### Computed Fermi velocity and volume per atom for crystals that contain aluminium

Calculations with PBE, run in CP2K 2026.2, supply the Fermi velocity and volume per atom of the 16 crystals that contain aluminium in the table.

```
crystal,mean Fermi velocity (×10⁵ m/s),volume per atom (Å³)
AlWCN (P3m1),3.99,11.921
AlBAsN (Pmm2),7.97,12.451
AlCo2Ag (P4/mmm),2.21,13.312
TiAlCoPt (Pmmm),2.60,13.929
AlRh (C2/m),4.93,14.032
Al3Ni (C2/m),6.41,14.249
AlIr (R-3m),6.81,14.280
AlRuMo2 (Heusler),3.31,15.218
Al2Pt (I4/mmm),9.63,15.306
AlMo (P4/mmm),6.76,15.460
TiAlW (P-6m2),4.95,15.991
TiAl (CsCl type),2.73,16.190
Al3Ag (Cu3Au type),13.35,16.941
AlAs (rock salt),7.47,18.733
AlInTeC (R3m),6.92,21.139
ZrHf2Al (Pmm2),2.63,21.221
```

At the top of the range in Fermi velocity stands Al3Ag with 13.35 ×10⁵ m/s. At the bottom stands AlCo2Ag with 2.21 ×10⁵ m/s. Across the table, the Fermi velocity and the volume per atom appear unrelated. Of the crystals in the table, 3 contain titanium. Their mean Fermi velocity is 3.43 ×10⁵ m/s, against 6.34 ×10⁵ m/s for the remainder. With almost equal Fermi velocity (6.81 ×10⁵ m/s for AlIr, 6.92 ×10⁵ m/s for AlInTeC), the two crystals still reach quite different values of volume per atom, 14.280 Å³ and 21.139 Å³.

The calculations say nothing about whether each of these crystals can be made, and some remain purely on paper.